**Results table: shear modulus, longitudinal speed of sound and mean nearest-neighbour distance of crystals that contain silicon**

For 15 crystals that contain silicon, the shear modulus, longitudinal speed of sound and mean nearest-neighbour distance were calculated in the unnamed code at the r2SCAN level and are listed below.

| crystal | structure | shear modulus (GPa) | longitudinal speed of sound (km/s) | mean nearest-neighbour distance (Å) |
|---|---|---|---|---|
| WSiGe | P4/nmm | 179 | 6.36 | 2.590 |
| WMoSiGe3 | Amm2 | 165 | 6.45 | 2.639 |
| VSi2 | P6_422 | 163 | 9.25 | 2.472 |
| Ta4SiC3 | P6_3/mmc | 152 | 6.06 | 2.262 |
| LiCoIrSi | P3m1 | 130 | 6.03 | 2.359 |
| Ta2V2Si4As3P | I4mm | 109 | 6.36 | 2.545 |
| RhSi | P2_13 | 96 | 6.63 | 2.480 |
| Re2SiGe | P2_1 | 89 | 5.12 | 2.421 |
| SiGeN2O | P2_1 | 82 | 7.51 | 1.691 |
| HfTa2SiC4 | P3m1 | 72 | 5.51 | 2.013 |
| CoNi2IrSi8 | R-3m | 72 | 6.68 | 2.317 |
| ZnAlGaSiAs4 | I-4 | 47 | 5.49 | 2.399 |
| SiGe2Sn | P-4m2 | 47 | 5.15 | 2.486 |
| HfWSi | P3m1 | 34 | 4.12 | 2.544 |
| Ca3SiS | Imma | 18 | 5.54 | 2.773 |

In this set, knowing the longitudinal speed of sound of a crystal says little about its mean nearest-neighbour distance. The largest mean nearest-neighbour distance in the table belongs to Ca3SiS (2.773 Å), the smallest to SiGeN2O (1.691 Å).